Crystals of three elements: calculated minimum direct gaps

Calculations with r2SCAN+D3(BJ) in GPAW have given us the minimum direct gaps of 6 crystals of three elements, which are set out in the table below. The structures used here were relaxed beforehand with rev-vdW-DF2. The mean atomic mass depends only on the formula, so it is not an outcome of the calculations.

```
crystal	minimum direct gap (eV)	mean atomic mass (u)
BiTeCl (P6_3mc)	1.493	124
SbTeCl (P6_3mc)	1.138	95
In2SeS (R3m)	0.895	85
Ga2SeS (R3m)	1.607	63
Al2SeS (R3m)	2.825	41
AlGaO3 (R3m)	2.569	29
```

As the mean atomic mass becomes higher, the minimum direct gap generally becomes smaller, though a few crystals may depart from this pattern. Against this trend, BiTeCl combines a higher mean atomic mass than In2SeS (124 u versus 85 u) with a minimum direct gap that is larger (1.493 eV versus 0.895 eV). Of all the entries, Al2SeS shows the largest minimum direct gap, namely 2.825 eV, and In2SeS the smallest, namely 0.895 eV.